Calculated maximum gap near the Fermi level, distance to the site's neighbours, substitution energy and change in volume per atom of point defects in crystals that contain barium

VASP calculations with r2SCAN provided the maximum gap near the Fermi level, distance to the site's neighbours, substitution energy and change in volume per atom of the 9 point defects in crystals that contain barium in the table.

```
crystal    crystal structure                      defect  max. gap near the Fermi level (eV)  mean distance to neighbours (Å)  substitution energy (eV)  change in volume (%)
BaH2                    Pnma  Ca-doped, cell of 24 atoms                                3.10                            2.642                      0.27                −4.636
BaF2                fluorite   Y-doped, cell of 24 atoms                                6.63                            2.321                      1.56                −3.912
CsBa2PI2               P-6m2   S-doped, cell of 24 atoms                                1.57                            3.391                      0.98                −2.052
BaWO4                 I4_1/a   V-doped, cell of 24 atoms                                3.80                            1.721                      1.81                −0.639
BaMg2Bi2               P-3m1  Sb-doped, cell of 30 atoms                                1.09                            2.915                     −0.39                −0.419
K3BaSe2Cl             P4/mmm   S-doped, cell of 28 atoms                                1.63                            3.122                      2.38                −0.039
Ba2HfPbO6              Fm-3m  Ta-doped, cell of 40 atoms                                2.47                            2.028                     −6.61                 0.033
BaSi2                 P4_332  Rb-doped, cell of 24 atoms                                0.22                            3.437                      1.54                 0.051
BaScCuSe3               Cmcm   I-doped, cell of 36 atoms                                1.03                            2.874                      1.76                 2.073
```

Where the maximum gap near the Fermi level is larger, the change in volume per atom is mostly smaller. Ta-doped Ba2HfPbO6 departs from this tendency: its maximum gap near the Fermi level is larger than that of S-doped CsBa2PI2 (2.47 eV against 1.57 eV), yet its change in volume per atom is larger (0.033 % against −2.052 %). The change in volume per atom ranges from −4.636 % for Ca-doped BaH2 to 2.073 % for I-doped BaScCuSe3.